### Results for films with (11-20) faces: minimum direct gap, electron affinity and ionisation energy

Below are 12 films with (11-20) faces with their minimum direct gap, electron affinity and ionisation energy. The values come from calculations with PBE+D3(BJ), run in VASP 6.6.1. The structures were not relaxed with the method used here. They were relaxed with PBEsol first.

```
crystal          crystal structure    film  minimum direct gap (eV)  electron affinity (eV)  ionisation energy (eV)
Na3LiS4(11-20)               P-6m2   6.5 Å                     1.31                     2.9                     4.2
CsKBr2(11-20)                P-3m1   4.7 Å                     4.35                     1.8                     6.1
Mg2BrCl3(11-20)              P-6m2   4.3 Å                     3.66                     3.4                     7.0
Zn3Cd2S5(11-20)                R3m   5.9 Å                     2.32                     3.7                     6.1
Al2SbP(11-20)                 P3m1   8.2 Å                     1.27                     3.8                     5.1
Li2SnN2(11-20)               P-3m1   6.5 Å                     0.94                     3.5                     4.3
GaBSbAs(11-20)                 R3m   7.7 Å                     0.92                     4.3                     4.8
CuCl(11-20)               wurtzite   7.4 Å                     1.41                     3.9                     5.3
Al4C3(11-20)                  R-3m   8.3 Å                     1.20                     3.8                     4.8
ZnSe(11-20)               wurtzite   8.0 Å                     2.22                     3.6                     5.8
Mg2Zn3S5(11-20)                R3m   7.7 Å                     2.87                     3.3                     6.2
AlInO3(11-20)                  R3c  10.3 Å                     1.89                     4.7                     6.6
```

The minimum direct gap is largest for CsKBr2(11-20) (4.35 eV) and smallest for GaBSbAs(11-20) (0.92 eV). The minimum direct gap and the ionisation energy tend to go together. A larger minimum direct gap usually comes with a higher ionisation energy. This does not hold for Na3LiS4(11-20) and GaBSbAs(11-20). Na3LiS4(11-20) has the larger minimum direct gap of the two, 1.31 eV against 0.92 eV. Its ionisation energy of 4.2 eV is lower than the 4.8 eV of GaBSbAs(11-20). CsKBr2(11-20) and AlInO3(11-20) break the tendency too. CsKBr2(11-20) has the larger minimum direct gap, 4.35 eV against 1.89 eV. Yet its ionisation energy is lower: 6.1 eV against 6.6 eV.